# Computed ionisation energy, minimum direct gap and electron affinity across films with (0001) faces

The table below lists the ionisation energy, minimum direct gap and electron affinity of 15 films with (0001) faces, all calculated with HSEsol in VASP. The geometries going into these calculations come from a prior relaxation with PBE.

| crystal | crystal structure | film | ionisation energy (eV) | minimum direct gap (eV) | electron affinity (eV) |
|---|---|---|---|---|---|
| CaMgSn2O6(0001) | – | 10 Å, Ca at the surface | 4.8 | 3.9 | 0.977 |
| TlMo3Te3(0001) | P6_3/m | 9.2 Å | 4.9 | 0.5 | 4.378 |
| Ge(0001) | P6_3/mmc | 6.7 Å, H-capped | 5.0 | 1.2 | 3.814 |
| Rh2S3(0001) | R-3c | 7.9 Å | 5.7 | 1.1 | 4.944 |
| Te(0001) | P3_121 | 6.0 Å | 6.0 | 1.2 | 5.245 |
| Cu6Ag2SeO3(0001) | – | 12 Å, Se at the surface | 6.0 | 2.2 | 3.890 |
| Cu6Ag2SO3(0001) | – | 12 Å, S at the surface | 6.3 | 2.2 | 4.118 |
| Cu3AgO2(0001) | – | 12 Å, O at the surface | 6.3 | 2.1 | 4.295 |
| Sn3N4(0001) | P6_3/m | 6.9 Å | 6.6 | 1.2 | 5.492 |
| Si3N4(0001) | P6_3/m | 4.4 Å | 6.7 | 2.6 | 4.252 |
| MgCdSn2O6(0001) | – | 10 Å, Cd at the surface | 6.9 | 3.6 | 3.328 |
| MgSnO3(0001) | – | 10 Å, Mg at the surface | 7.4 | 4.6 | 2.907 |
| Al2O3(0001) | R-3c | 6.6 Å | 8.3 | 6.6 | 1.704 |
| GeO2(0001) | P3_121 | 5.8 Å | 9.4 | 3.5 | 5.989 |
| SiO2(0001) | P3_121 | 7.3 Å | 9.7 | 5.3 | 4.509 |

The largest minimum direct gap in this set belongs to Al2O3(0001) (6.6 eV). The smallest belongs to TlMo3Te3(0001) (0.5 eV). Looking at ionisation energy and minimum direct gap side by side, most crystals with a higher ionisation energy also show a larger minimum direct gap.

The trend does not hold for Sn3N4(0001) and CaMgSn2O6(0001). Sn3N4(0001) has a higher ionisation energy than CaMgSn2O6(0001) (6.6 eV and 4.8 eV). Its minimum direct gap of 1.2 eV is still smaller than the 3.9 eV of CaMgSn2O6(0001). Averaged over the 9 crystals that contain oxygen, the minimum direct gap is 3.8 eV. For the remaining crystals it is 1.3 eV.